Table of phonon-limited resistivity at 300 K, elastic constant C12, electron–phonon coupling constant and electron mean free path at 300 K: crystals that contain lithium

Each of the 10 crystals that contain lithium below was calculated with r2SCAN in the unnamed code, and the table gives the resulting phonon-limited resistivity at 300 K, elastic constant C12, electron–phonon coupling constant and electron mean free path at 300 K.

```
crystal             resistivity from phonons at 300 K (μΩ cm)  C12 (GPa)  electron–phonon coupling λ  electron mean free path at 300 K (nm)
Li3Cu (Cu3Au type)                                       14.8      23.29                        0.49                                    7.9
Li2TiAl (Heusler)                                        54.1      45.13                        0.47                                    3.1
LiZn (Fd-3m)                                              7.3      38.12                        0.43                                   12.2
LiAg (CsCl type)                                          7.6      43.74                        0.40                                   14.3
LiAl3 (Cu3Au type)                                        4.7      35.89                        0.38                                   18.6
LiMg (CsCl type)                                          6.3      20.92                        0.32                                   16.6
LiLu (CsCl type)                                         21.4      24.81                        0.30                                    6.8
LiAl (Fd-3m)                                             39.3      35.77                        0.22                                   15.6
LiAg7 (Fm-3m)                                             3.0      78.58                        0.18                                   32.0
CaLi (CsCl type)                                          5.6      12.85                        0.17                                   21.3
```

Of the crystals in the table, LiAg7 has the highest elastic constant C12, 78.58 GPa, and CaLi the lowest, 12.85 GPa. The elastic constants C12 do not follow the electron–phonon coupling constants in any clear way in these data.